**Crystals of space group I4/mcm: net spin moments per atom**

We calculate the net spin moments per atom of 8 crystals of space group I4/mcm with PBE in GPAW and collect the values in the table below. The calculations start from structures already relaxed with PBEsol. Unlike the other columns, the mean atomic mass follows directly from the formula.

| crystal | net moment per atom (μB) | mean atomic mass (u) |
|---|---|---|
| CaMnO3 | 0.0 | 28.60 |
| MnCdO3 | 0.0 | 43.07 |
| SrRuO3 | 0.3 | 47.34 |
| Co2Cu | 1.1 | 60.47 |
| FeGe2 | 0.0 | 67.03 |
| Co2Rh | 1.3 | 73.59 |
| MnSn2 | 0.7 | 97.45 |
| Co2Ir | 1.2 | 103.36 |

The table shows a tendency for the mean atomic mass to increase with the net spin moment per atom. SrRuO3 breaks the pattern relative to FeGe2. Its net spin moment per atom is larger (0.3 μB against 0.0 μB), and still its mean atomic mass is lower (47.34 u against 67.03 u). The 3 crystals that contain cobalt have a mean net spin moment per atom of 1.2 μB, the others one of 0.2 μB.